### Computed effective electron mass, minimum direct gap and minimum optical phonon frequency of selected crystals of four elements

Listed here are the effective electron mass, minimum direct gap and minimum optical phonon frequency of 8 crystals of four elements, as obtained from rVV10 calculations run in the unnamed code.

| crystal | structure | electron mass (mₑ) | minimum direct gap (eV) | min. optical phonon at Γ (cm⁻¹) |
|---|---|---|---|---|
| PbAs2Te2O2 | R-3m | 0.072 | 0.536 | -140.36 |
| RbKAl2H8 | Cmmm | 0.418 | 2.671 | -87.24 |
| RbKAl2Cl8 | Cmmm | 0.457 | 3.494 | -66.48 |
| RbKAl2Br8 | Cmmm | 0.306 | 2.010 | -44.77 |
| RbKAl2F8 | Cmmm | 0.504 | 6.895 | -39.65 |
| WMoTe2Se2 | P-6m2 | 0.479 | 0.682 | 21.59 |
| H15C14SO | P-1 | 1.858 | 0.743 | 38.22 |
| AgBP2S6 | C2 | 0.930 | 1.053 | 47.71 |

The highest minimum optical phonon frequency in the table belongs to AgBP2S6, at 47.71 cm⁻¹. The lowest belongs to PbAs2Te2O2, at -140.36 cm⁻¹. If one sorts the crystals by effective electron mass, the minimum optical phonon frequency mostly increases along with it: a larger effective electron mass tends to come with a higher minimum optical phonon frequency. The tendency does not hold for RbKAl2H8 and RbKAl2Br8. With 0.418 mₑ against 0.306 mₑ, RbKAl2H8 has the larger effective electron mass, but with -87.24 cm⁻¹ against -44.77 cm⁻¹, its minimum optical phonon frequency is lower. By convention, imaginary phonon frequencies are listed in the table as negative numbers. Any such entry indicates that the structure, as built here, is not stable. Calculations of this kind do not show whether all of these crystals can be made, and some of them exist only on paper.